Using SIESTA, the minimum direct gaps of the 7 crystals of space group C2/m that contain oxygen collected in this table were computed with optB88-vdW. All crystal structures were relaxed beforehand with r2SCAN. No calculation is involved in the mean atomic mass, which follows from the composition given by the formula.

```
crystal  minimum direct gap (eV)  mean atomic mass (u)
VGaO4                       2.40                    31
ScGaO3                      4.03                    33
Ga2O3                       2.24                    37
NbGaO4                      3.78                    38
GaSbO4                      1.39                    43
TaGaO4                      4.34                    52
TaNO                        2.40                    70
```

At the upper end of the range of minimum direct gap lies TaGaO4 with 4.34 eV, and at the lower end GaSbO4 with 1.39 eV. Here the minimum direct gap and the mean atomic mass appear to be largely unrelated. Along the series VGaO4 2.40 eV, NbGaO4 3.78 eV, TaGaO4 4.34 eV, where one element moves down its group, the minimum direct gap increases at each step.